# A comparison of volume per atom, minimum direct gap and transverse speed of sound among crystals that contain lanthanum

For 12 crystals that contain lanthanum, the volume per atom, minimum direct gap and transverse speed of sound were calculated with PBEsol using Quantum ESPRESSO, and the results are collected in the following table.

| crystal | volume per atom (Å³) | minimum direct gap (eV) | transverse speed of sound (km/s) |
|---|---|---|---|
| NaLaZr2O6 (P4/mmm) | 13.743 | 3.3 | 3.818 |
| LaPtSb (half-Heusler) | 25.764 | 0.3 | 1.849 |
| LaNbO4 (C2/c) | 13.595 | 3.8 | 3.020 |
| LaGaO3 (cubic perovskite) | 11.521 | 3.6 | 3.867 |
| KLaHf2O6 (P4/mmm) | 13.555 | 3.6 | 3.545 |
| RbLaO2 (R-3m) | 19.315 | 3.4 | 2.580 |
| La2O3 (R-3c) | 17.192 | 4.0 | 2.574 |
| LaYO3 (P-6m2) | 20.264 | 2.1 | 2.873 |
| KLaS2 (R-3m) | 28.105 | 2.7 | 2.594 |
| LaScInN3 (Imm2) | 14.480 | 0.4 | 2.365 |
| La2SO2 (P-3m1) | 19.160 | 3.2 | 3.010 |
| La2SeO2 (P-3m1) | 20.165 | 2.5 | 2.823 |

The transverse speed of sound and the volume per atom broadly move in opposite directions. Where the transverse speed of sound is higher, the volume per atom is usually smaller. A counterexample is provided by LaYO3, whose transverse speed of sound of 2.873 km/s is higher than the 2.365 km/s of LaScInN3, while its volume per atom of 20.264 Å³ is larger than that of LaScInN3, which is 14.480 Å³. Although the transverse speed of sound of RbLaO2 (2.580 km/s) is close to that of KLaS2 (2.594 km/s), the volume per atom is 19.315 Å³ for the one and 28.105 Å³ for the other. Averaged over the 9 crystals that contain oxygen, the transverse speed of sound is 3.123 km/s, compared with 2.269 km/s for the others.